PBE calculations in ABINIT 10.8.3 supplied the lattice parameters a of the 10 crystals of space group P3m1 that contain tellurium in the following table. Mean atomic masses were obtained from the formulae rather than computed.

| crystal | a (Å) | mean atomic mass (u) |
|---|---|---|
| HgCdTe2 | 4.69 | 142.1 |
| CdPbTe2 | 4.70 | 143.7 |
| MgCdTe2 | 4.65 | 98.0 |
| Zn2Cd3HgTe6 | 4.57 | 119.5 |
| MgZn2TeS2 | 4.10 | 57.8 |
| HgZnTe2 | 4.53 | 130.3 |
| Zn2CdTeS2 | 4.15 | 72.5 |
| Zn4TeSeS2 | 4.03 | 66.5 |
| MgZnTe2 | 4.47 | 86.2 |
| Zn2HgTeS2 | 4.16 | 87.2 |

The largest lattice parameter a belongs to CdPbTe2 (4.70 Å) and the smallest to Zn4TeSeS2 (4.03 Å). On the whole, the lattice parameter a is larger where the mean atomic mass is higher. The tendency fails for HgZnTe2 relative to MgCdTe2: the mean atomic mass is higher for HgZnTe2 (130.3 u, as against 98.0 u), whereas the lattice parameter a is smaller (4.53 Å, as against 4.65 Å).